The table below holds calculated values of mean nearest-neighbour distance and density for 17 crystals of space group P2/m. All of them come from PBEsol runs in VASP.

| crystal | mean nearest-neighbour distance (Å) | density (g/cm³) |
|---|---|---|
| ReW3 | 2.71 | 19.8 |
| Hf5NbN6 | 2.22 | 13.2 |
| HfTiN2 | 2.15 | 10.1 |
| CoNi2AuSn4 | 2.54 | 9.8 |
| Ag4OF | 2.33 | 9.2 |
| Cr3WSb4 | 2.69 | 8.7 |
| Pb6Te5Se | 3.16 | 8.3 |
| GaInTl2Se4 | 2.80 | 7.5 |
| Cd6Te5Se | 2.92 | 7.3 |
| LaYO3 | 2.30 | 6.2 |
| Ti4Sb2AsP | 2.52 | 6.1 |
| Ti3Al6Ni2W | 2.54 | 5.8 |
| Ga3SbP2 | 2.59 | 5.8 |
| YScN2 | 2.31 | 5.3 |
| TaSbS5 | 2.43 | 4.8 |
| YSc7N8 | 2.24 | 4.6 |
| NaLaMg4P4 | 2.64 | 2.9 |

The mean nearest-neighbour distance and the density show no clear relation in this table. Hf5NbN6 and YSc7N8 match closely in mean nearest-neighbour distance, 2.22 Å against 2.24 Å, but not in density, 13.2 g/cm³ against 4.6 g/cm³. ReW3 has the highest density in the table, 19.8 g/cm³, and NaLaMg4P4 the lowest, 2.9 g/cm³.